# Crystals of space group C2/m compared by density and density of states near the Fermi level

For 15 crystals of space group C2/m, the table gives density and density of states near the Fermi level. The values come from PBEsol calculations that I run in Quantum ESPRESSO 7.5. The column with the mean atomic mass needs no calculation beyond the formula.

```
crystal    mean atomic mass (u)  density (g/cm³)  DOS within 0.2 eV of the Fermi level (states/eV per atom)
Si4C                       24.9            2.575                                                      0.088
MnCrB8                     19.3            4.440                                                      0.190
LiCuAgS2                   48.5            4.392                                                      0.251
Sr2HfRuO6                  55.1            7.214                                                      0.265
ZrTi2VC4                   35.7            5.754                                                      0.284
Ti2Ta3C5                   69.9           10.998                                                      0.300
Hf2TiWC4                   79.6           11.960                                                      0.302
VMnSi4                     36.4            5.108                                                      0.345
In2Au3Sb                  157.1           12.436                                                      0.357
Au3Pt                     196.5           19.899                                                      0.403
Cd2Ge3                     88.5            7.258                                                      0.437
Fe2PdPt                   103.3           12.809                                                      0.809
Mn3Fe4Co                   55.9            8.558                                                      0.978
AgPt2Ir                   172.6           18.996                                                      1.350
Pd2RhIr                   127.0           14.919                                                      1.468
```

Au3Pt has the highest density in the table, 19.899 g/cm³, and Si4C the lowest, 2.575 g/cm³. The density and the mean atomic mass mostly go together. A higher density usually comes with a higher mean atomic mass. Compare ZrTi2VC4 with LiCuAgS2. The density is 5.754 g/cm³ for ZrTi2VC4 and 4.392 g/cm³ for LiCuAgS2. The mean atomic mass is 35.7 u and 48.5 u. So ZrTi2VC4 has the higher density and yet the lower mean atomic mass. Even with its heavier atoms, LiCuAgS2 has the lower density. Each atom takes up 18.3 Å³, compared with 10.3 Å³ in ZrTi2VC4, and that settles it. One more counterexample involves Cd2Ge3 and Ti2Ta3C5. For Cd2Ge3 the density is 7.258 g/cm³, and for Ti2Ta3C5 it is 10.998 g/cm³, so Ti2Ta3C5 has the higher density, but the mean atomic mass of Ti2Ta3C5 (69.9 u) is lower than that of Cd2Ge3 (88.5 u). The atoms of Cd2Ge3 are heavier, yet it is less dense than Ti2Ta3C5. The reason is that they take up more room, 20.3 Å³ per atom against 10.5 Å³, and density is the mean atomic mass divided by the volume per atom. Of the crystals in the table, 3 contain platinum. Their mean density is 17.235 g/cm³, against 7.968 g/cm³ for the others.